We ran r2SCAN calculations in VASP 6.6.1 for 11 point defects in crystals that contain zirconium. The table shows the resulting defect formation energy and density of states near the Fermi level.

```
crystal  crystal structure                                               defect  defect formation energy (eV)  DOS within 0.4 eV of the Fermi level (states/eV per atom)
ZrCuSiP             P4/nmm                         Zr vacancy, cell of 31 atoms                          4.98                                                      0.263
ZrAs2                 Pnma                         Zr vacancy, cell of 23 atoms                          4.53                                                      0.302
Zr3HfN4               Imm2                         Hf vacancy, cell of 31 atoms                          4.33                                                      0.263
ZrHf4N5               I4/m  N vacancy (next to 5 Hf and 1 Zr), cell of 29 atoms                          3.65                                                      0.309
ZrVP                  Pnma                          V vacancy, cell of 23 atoms                          1.95                                                      0.483
ZrSi2                 Cmcm                         Zr vacancy, cell of 53 atoms                          1.81                                                      0.202
Zr2TaC3              P-3m1  C vacancy (next to 3 Ta and 3 Zr), cell of 23 atoms                          1.43                                                      0.238
Zr2Sb               I4/mmm           Zr vacancy (8-fold site), cell of 29 atoms                          1.24                                                      0.701
ZrHfN               Pmn2_1                  Hf-on-Zr antisite, cell of 24 atoms                          0.02                                                      0.410
ZrTiN               Pmn2_1                  Ti-on-Zr antisite, cell of 24 atoms                          0.00                                                      0.492
Zr2CN               P4/mmm                    N-on-C antisite, cell of 32 atoms                         -1.73                                                      0.252
```

Sorted by density of states near the Fermi level, the crystals show no clear pattern in defect formation energy.